# Table of degree of spin polarisation near the Fermi level and net spin moment per atom for crystals that contain iron

This table gives degree of spin polarisation near the Fermi level and net spin moment per atom for 15 crystals that contain iron. None of these values are measured. They come from LDA calculations carried out in SIESTA. Structural relaxation was done beforehand with PBE. Unlike the other columns, the mean atomic mass follows from the chemical formula and needs no calculation.

```
crystal       structure  degree of spin polarisation (%)  net moment per atom (μB)  mean atomic mass (u)
FeCoB              Fmmm                               24                     0.915                 41.86
Ti2MnFe          P4/mmm                               29                     0.127                 51.63
Fe7Co              Cmmm                               17                     2.217                 56.23
Mn3FeNi4           Cmmm                               55                     2.026                 56.93
Fe3Ni2             R-3m                               72                     1.856                 56.98
MnFe2CoNi2         P2/m                               46                     1.948                 57.16
Fe4Co3             R-3m                               34                     2.034                 57.17
Fe2Ni3             Immm                               61                     1.412                 57.55
Fe2Co2Ni3          I4mm                               54                     1.426                 57.95
FeCo2Ni            C2/m                               69                     1.603                 58.10
Fe7Pd              Cmmm                                5                     2.150                 62.17
Mn2Fe3Ni4Pt        P4mm                               38                     1.781                 70.73
Fe2Pt              C2/m                               57                     1.932                102.26
Fe2PdPt          P4/mmm                               53                     1.640                103.30
FePt3        Cu3Au type                               37                     1.045                160.27
```

For this set of crystals, the mean atomic mass does not follow the degree of spin polarisation near the Fermi level in any obvious way.